# Minimum direct gap and electron affinity of films that contain aluminium

Below are calculated minimum direct gap and electron affinity for 10 films that contain aluminium. Method: HSE06@PBE, program: GPAW 26.7.0. The geometries used here were relaxed with PBE first.

```
crystal          crystal structure                     film  minimum direct gap (eV)  electron affinity (eV)
AlN(0001)                        –  15 Å, Al at the surface                     4.41                   1.668
AlBN2(11-20)                     –    9 Å, N at the surface                     3.83                   2.153
YAl3N4(010)                     Cm                    4.9 Å                     2.65                   2.540
AlGaO3(0001)                   R-3                   13.4 Å                     5.27                   2.596
Al5InN6(10-10)                P31m                   14.4 Å                     3.66                   3.250
AlGa2As2P(010)                Imm2                    4.0 Å                     2.53                   3.256
AlGa2As3(11-20)               P3m1                    8.1 Å                     1.94                   3.758
GaAlP2(010)                 Pmc2_1                   20.2 Å                     2.35                   3.816
Al3B2P5(100)                  Imm2                    3.6 Å                     2.61                   3.917
Al2SbAs(11-20)                 R3m                    6.3 Å                     0.71                   4.735
```

Of all the crystals here, AlN(0001) has the smallest electron affinity, 1.668 eV, and Al2SbAs(11-20) the largest, 4.735 eV. On the whole, electron affinity goes down as minimum direct gap goes up: where the minimum direct gap is larger, the electron affinity tends to be smaller. Compare AlGaO3(0001) and AlBN2(11-20): AlGaO3(0001) has a minimum direct gap of 5.27 eV and AlBN2(11-20) one of 3.83 eV, so AlGaO3(0001) has the larger minimum direct gap. Its electron affinity is larger, though: 2.596 eV for AlGaO3(0001), 2.153 eV for AlBN2(11-20). The minimum direct gap hardly differs between YAl3N4(010) (2.65 eV) and Al3B2P5(100) (2.61 eV), yet the electron affinity does: 2.540 eV against 3.917 eV.